**Table of shear modulus and formation energy, crystals of space group Cm**

Calculated values of shear modulus and formation energy for 14 crystals of space group Cm follow. Method: MACE-MPA-0+D3(BJ). Program: MACE. Unlike the other columns, the mean atomic mass follows directly from the formula.

```
crystal,shear modulus (GPa),formation energy (eV/atom),mean atomic mass (u)
Hg7Te5SeS,12,-0.11,154
Y2Bi2Te3Se3,19,-1.04,122
MgCd2HgTe4,11,-0.40,120
Cd4HgSe5,11,-0.50,105
MgZnCd2Te4,12,-0.46,103
WMo2Se6,35,-0.66,94
ZrHf3Se2S6,25,-1.60,81
Ga4TeSe2S,19,-0.55,75
Ga6AsP5,41,-0.40,54
In2GeSnO7,41,-1.79,48
LuGa3O6,57,-2.51,48
Ba2SrTi3O9,68,-3.34,43
Y2SiGeO7,50,-3.14,36
MgZnO2,42,-2.21,30
```

In most cases, the shear modulus is lower where the mean atomic mass is higher. Hg7Te5SeS runs against this: its mean atomic mass is higher than that of MgCd2HgTe4 (154 u against 120 u), yet its shear modulus is higher (12 GPa against 11 GPa). The same holds for Y2Bi2Te3Se3 against Cd4HgSe5: mean atomic mass 122 u against 105 u, hence higher for Y2Bi2Te3Se3, while the shear modulus of Y2Bi2Te3Se3 (19 GPa) is higher than the 11 GPa of Cd4HgSe5. The 5 crystals that contain oxygen have a mean shear modulus of 52 GPa, the others one of 21 GPa.